### Table of outward shift of the neighbours and maximum shift of a host atom for point defects in crystals that contain titanium

The table lists 13 point defects in crystals that contain titanium with their outward shift of the neighbours and maximum shift of a host atom. We calculate all values with r2SCAN+rVV10 in the unnamed code.

| crystal | crystal structure | defect | mean outward shift of neighbours (Å) | max. shift of a host atom (Å) |
|---|---|---|---|---|
| Ba2ZrTiO6 | Fm-3m | Ti vacancy, cell of 39 atoms | 0.12 | 0.1 |
| TiNbCN | P-6m2 | N vacancy (next to 1 Nb and 4 Ti), cell of 35 atoms | 0.08 | 0.1 |
| PbTiO3 | P4mm | Pb-on-Ti antisite, +2% biaxial strain in the (001) plane, cell of 40 atoms | 0.13 | 0.2 |
| TiMnSe3 | Cm | Ti vacancy, cell of 29 atoms | 0.05 | 0.6 |
| Ti2CoNi2Si4 | P3m1 | Ni vacancy (next to 5 Si and 3 Ti), cell of 35 atoms | −0.06 | 0.2 |
| Ti3O | P-31c | Ti vacancy, cell of 47 atoms | 0.08 | 0.1 |
| Ti2Al2NiCu2Ir | P-4m2 | Ni-on-Cu antisite (site 2 of 2), cell of 32 atoms | −0.01 | 0.0 |
| TiSnS4 | P-3m1 | Sn vacancy, cell of 23 atoms | −0.26 | 1.8 |
| TiTaNb2C4 | P2/m | Nb vacancy (site 1 of 2), cell of 31 atoms | 0.04 | 0.1 |
| TiAl2NiCu4 | Pmmm | Ni-on-Ti antisite, cell of 32 atoms | −0.03 | 0.2 |
| Zr2HfTiO8 | I-42m | Hf-on-Zr antisite, cell of 48 atoms | −0.01 | 0.0 |
| TiMoSe2S2 | P3m1 | S-on-Se antisite (next to 3 Ti), cell of 24 atoms | −0.03 | 0.0 |
| ZrTiN2 | P4/mmm | N vacancy (next to 2 Ti and 4 Zr), cell of 31 atoms | 0.03 | 0.1 |

- In this table the outward shift of the neighbours and the maximum shift of a host atom show no clear relation.
- The Sn vacancy in TiSnS4 shows the smallest outward shift of the neighbours, −0.26 Å. The Pb-on-Ti antisite in PbTiO3 shows the largest, 0.13 Å.
- The mean outward shift of the neighbours is 0.08 Å for the 4 crystals that contain oxygen and −0.02 Å for all others.